Computed ionisation energy and band gap of films with (0001) faces

The ionisation energy and band gap shown in the table for 14 films with (0001) faces are not measured but computed, using HSE06@PBE as implemented in GPAW 26.7.0. It should be kept in mind that the geometries come from a prior relaxation with r2SCAN.

| crystal | crystal structure | film | ionisation energy (eV) | band gap (eV) |
|---|---|---|---|---|
| GeO2(0001) | P3_221 | 9.5 Å | 9.55 | 5.49 |
| C(0001) | P6_3/mmc | 10.4 Å, H-capped | 3.78 | 3.10 |
| ZnSnO3(0001) | R-3 | 18.7 Å | 8.19 | 3.53 |
| Si3As3N(0001) | P6_3/m | 5.7 Å | 5.74 | 1.59 |
| SiGe(0001) | P-6m2 | 6.4 Å, H-capped | 4.89 | 1.65 |
| In2O3(0001) | R-3c | 7.3 Å | 7.63 | 2.96 |
| BeF2(0001) | P3_121 | 8.7 Å | 11.55 | 9.44 |
| Si3N4(0001) | P6_3/m | 4.4 Å | 6.73 | 2.70 |
| LuInO3(0001) | R-3 | 9.8 Å | 5.12 | 3.68 |
| LaCl3(0001) | P6_3/m | 6.6 Å | 7.82 | 6.45 |
| SiO2(0001) | P3_221 | 9.1 Å | 9.74 | 5.73 |
| Si2Ge2Cl(0001) | – | 13 Å, H-capped, Cl at the surface | 6.23 | 1.12 |
| Lu2S3(0001) | R-3c | 9.0 Å | 7.81 | 3.59 |
| Na3Sb(0001) | P6_3/mmc | 14.3 Å | 3.15 | 1.08 |

Of all the crystals in the table, BeF2(0001) has the highest ionisation energy, at 11.55 eV, whereas Na3Sb(0001) has the lowest ionisation energy, at 3.15 eV. A general trend links the two properties, in that a higher ionisation energy usually comes with a larger band gap. A counterexample is provided by In2O3(0001), whose ionisation energy of 7.63 eV is higher than the 5.12 eV of LuInO3(0001), while its band gap (2.96 eV) is nevertheless smaller than the 3.68 eV of LuInO3(0001).